**Calculated effective electron mass, effective hole mass and band gap of crystals that contain aluminium**

We calculate the effective electron mass, effective hole mass and band gap of 6 crystals that contain aluminium with LDA in Quantum ESPRESSO, and the table below gives the results.

| crystal | structure | electron mass (mₑ) | hole mass (mₑ) | band gap (eV) |
|---|---|---|---|---|
| AlInAsP | P3m1 | 0.090 | 0.175 | 0.80 |
| Al2In3AsP4 | R3m | 0.085 | 0.186 | 0.76 |
| Al3Sb2P | I-4m2 | 0.191 | 0.212 | 0.81 |
| AlCu2BSe4 | I-4 | 0.137 | 0.372 | 1.48 |
| Al2GaN3 | I-4m2 | 0.381 | 0.621 | 3.19 |
| ScAl2InN4 | P3m1 | 0.304 | 0.845 | 1.71 |

Of all entries, Al2GaN3 shows the largest band gap (3.19 eV) and Al2In3AsP4 the smallest band gap (0.76 eV). We see band gap and effective electron mass move together in most rows: a crystal with a larger band gap usually has a larger effective electron mass. AlCu2BSe4 and Al3Sb2P go against this tendency: AlCu2BSe4 has the larger band gap (1.48 eV against 0.81 eV), yet its effective electron mass is smaller, 0.137 mₑ against 0.191 mₑ. The mean band gap comes to 0.79 eV for the 3 crystals that contain phosphorus and to 2.13 eV for the others.

The results say nothing about whether all of these crystals can be made. Some of them exist only on paper.